Formation energy and net spin moment per atom of crystals of two elements

The table lists the formation energy and net spin moment per atom of 13 crystals of two elements, as calculated with r2SCAN in VASP.

| crystal | structure | formation energy (eV/atom) | net moment per atom (μB) |
|---|---|---|---|
| Fe3Pt | Cu3Au type | −0.158 | 2.3 |
| Co2Ni | CdI2 type | −0.004 | 1.4 |
| CoNi | CsCl type | 0.118 | 1.3 |
| FeNi3 | P4/mmm | −0.045 | 1.2 |
| CoNi2 | fluorite | 0.487 | 1.2 |
| MnPt3 | Cu3Au type | −0.525 | 1.2 |
| VCl2 | fluorite | −1.124 | 1.0 |
| CoPd3 | P6_3/mmc | 0.016 | 0.8 |
| CoPd3 | C2/c | −0.009 | 0.8 |
| NiPt | WC type | −0.036 | 0.6 |
| NiPd | R-3m | 0.027 | 0.6 |
| TiCu2 | Cmcm | −0.105 | 0.4 |
| Al3Fe2 | I4/mmm | −0.206 | 0.0 |

The formation energy and the net spin moment per atom do not appear to be related in any clear way here.